## Band gap, ionisation energy and electron affinity of films that contain aluminium

The band gap, ionisation energy and electron affinity of 12 films that contain aluminium in this table come from SCAN calculations in GPAW. All geometries come from an earlier relaxation with PBEsol.

```
crystal           crystal structure    film  band gap (eV)  ionisation energy (eV)  electron affinity (eV)
Al3As2P(010)                     Cc   6.0 Å           0.40                     5.6                   5.164
AlGa2P3(100)                   Imm2   5.8 Å           0.66                     5.8                   5.111
Al2GaAs2P(11-20)               P3m1   5.9 Å           0.52                     5.6                   5.079
Al3Ga2As3P2(010)                 Cm   7.9 Å           1.42                     5.6                   4.207
Al2GaAs3(11-20)                P3m1   8.0 Å           1.32                     5.5                   4.168
AlGaSbP(11-20)                 P3m1  12.3 Å           0.93                     4.9                   3.985
AlBPN(11-20)                    R3m   9.5 Å           1.35                     5.2                   3.892
AlP(110)                zinc blende   3.9 Å           2.60                     6.3                   3.716
Al2InAs3(100)                 I-4m2   4.1 Å           1.82                     5.5                   3.679
GaAlN2(11-20)                  P3m1   9.4 Å           2.82                     6.1                   3.281
AlH3(010)                      Pnnm  11.0 Å           3.39                     6.6                   3.185
AlGaB2N4(010)                    Cm   7.1 Å           2.43                     5.5                   3.062
```

Band gap ranges from 0.40 eV for Al3As2P(010) to 3.39 eV for AlH3(010). A smaller band gap is mostly found in crystals whose electron affinity is larger.

Al3Ga2As3P2(010) does not fit this trend. Its electron affinity is larger than that of AlGaSbP(11-20) (4.207 eV against 3.985 eV), yet its band gap is larger (1.42 eV against 0.93 eV). Split by whether they contain phosphorus, the crystals give mean band gap values of 1.13 eV (7 crystals) and 2.36 eV (the rest).